**Calculated surface energy, work function and mean nearest-neighbour distance of films that contain tin**

Listed below are 12 films that contain tin with their surface energy, work function and mean nearest-neighbour distance. All values were calculated with PBEsol, using VASP 6.6.1.

| crystal | crystal structure | film | surface energy (J/m²) | work function (eV) | mean nearest-neighbour distance (Å) |
|---|---|---|---|---|---|
| SnPb2TeSe2(010) | Immm | 19.6 Å | 0.42 | 4.020 | 2.9682 |
| Ti2HgSn(110) | Pmmm | 9.7 Å | 1.22 | 4.296 | 2.8633 |
| SnSe(110) | rock salt | 10.6 Å | 0.47 | 4.091 | 2.8576 |
| AuPdSn6Bi2(001) | P2 | 17.6 Å | 0.44 | 4.076 | 2.8089 |
| RuSn2(101) | I4/mcm | 8.5 Å | 1.13 | 4.498 | 2.6860 |
| CuAuSn2(11-20) | P-3m1 | 6.3 Å | 0.91 | 4.440 | 2.6482 |
| RhSn(001) | P2_13 | 7.7 Å | 1.20 | 4.492 | 2.6326 |
| Cu2SnBi(11-20) | P-6m2 | 6.4 Å | 0.82 | 4.434 | 2.6021 |
| Ni3Sn(100) | Pmmn | 8.4 Å | 1.68 | 4.845 | 2.5187 |
| MnNi2Sn(110) | Heusler | 4.2 Å | 1.49 | 4.437 | 2.4739 |
| CuSnO2(100) | P4/nmm | 7.6 Å | 0.51 | 4.638 | 2.0136 |
| WSnO4(100) | Cmmm | 6.8 Å | 1.00 | 5.169 | 1.9408 |

Broadly, as the mean nearest-neighbour distance rises here, the work function falls. RuSn2(101) goes against this. Its mean nearest-neighbour distance is larger than that of Cu2SnBi(11-20) (2.6860 Å against 2.6021 Å), yet its work function is larger (4.498 eV against 4.434 eV).